For 13 crystals of space group R-3m that contain tellurium, the heat capacity at 300 K, transverse speed of sound and elastic constant C13 were computed with PET-OMAD-S, using UPET. The results are given in the table. No calculation was needed for the mean atomic mass, since it follows from the formula.

```
crystal,isobaric heat capacity at 300 K (J/(K·mol of atoms)),transverse speed of sound (km/s),mean atomic mass (u),C13 (GPa)
SnPbTe2,26.83,1.713,145.28,33.02
AgSbTe2,26.29,1.701,121.21,43.45
CdPb3Te4,25.76,1.414,155.55,34.87
TlSbTe2,25.75,1.537,145.34,26.05
AgInTe2,25.64,1.635,119.47,47.13
NaSbTe2,25.64,1.744,99.99,19.14
LiSbTe2,25.59,1.945,95.97,16.46
TlBiTe2,25.50,1.459,167.14,22.90
YTlTe2,25.23,1.710,137.12,25.94
KLaTe2,25.16,1.498,108.30,18.05
CsYTe2,25.00,1.783,119.25,19.76
KYTe2,24.99,1.959,95.80,18.35
LiYTe2,24.68,2.045,87.76,14.83
```

Crystals with a higher elastic constant C13 mostly have a higher heat capacity at 300 K as well, though this is a tendency and not a strict rule. CsYTe2 and LiSbTe2 go against this trend. CsYTe2 has the higher elastic constant C13 of the two (19.76 GPa against 16.46 GPa), yet its heat capacity at 300 K (25.00 J/(K·mol of atoms)) is lower than that of LiSbTe2 (25.59 J/(K·mol of atoms)). The same kind of deviation appears when AgInTe2 is compared with SnPbTe2. The elastic constant C13 is higher for AgInTe2 than for SnPbTe2, at 47.13 GPa and 33.02 GPa respectively, whereas the heat capacity at 300 K is lower for AgInTe2 than for SnPbTe2, at 25.64 J/(K·mol of atoms) against 26.83 J/(K·mol of atoms). Of all the crystals listed, AgInTe2 has the highest elastic constant C13, at 47.13 GPa. The lowest value belongs to LiYTe2, at 14.83 GPa.